Table of estimated Vickers hardness, Debye temperature, elastic constant C44 and formation energy for crystals with the wurtzite structure

Calculated with LDA in CP2K 2026.2, the estimated Vickers hardness, Debye temperature, elastic constant C44 and formation energy of 7 crystals with the wurtzite structure are collected in the table below.

\begin{tabular}{lrrrr}
\hline
crystal & estimated Vickers hardness (GPa) & elastic Debye temperature (K) & C44 (GPa) & formation energy (eV/atom) \\
\hline
InP & 5.0 & 298 & 28 & -0.22 \\
SiSn & 6.6 & 339 & 35 & 0.15 \\
GaAs & 6.9 & 340 & 37 & -0.32 \\
AlP & 7.2 & 544 & 39 & -0.63 \\
SiGe & 9.4 & 469 & 49 & 0.04 \\
GaN & 16.8 & 627 & 95 & -0.81 \\
BP & 26.0 & 1088 & 141 & -0.47 \\
\hline
\end{tabular}

Of all entries, SiSn has the highest formation energy, at 0.15 eV/atom, and GaN the lowest, at −0.81 eV/atom. Formation energy and Debye temperature tend to move in opposite directions here: a higher Debye temperature mostly comes with a lower formation energy. Against the tendency, SiSn has a higher Debye temperature than InP (339 K against 298 K) and still a formation energy that is higher, 0.15 eV/atom against −0.22 eV/atom.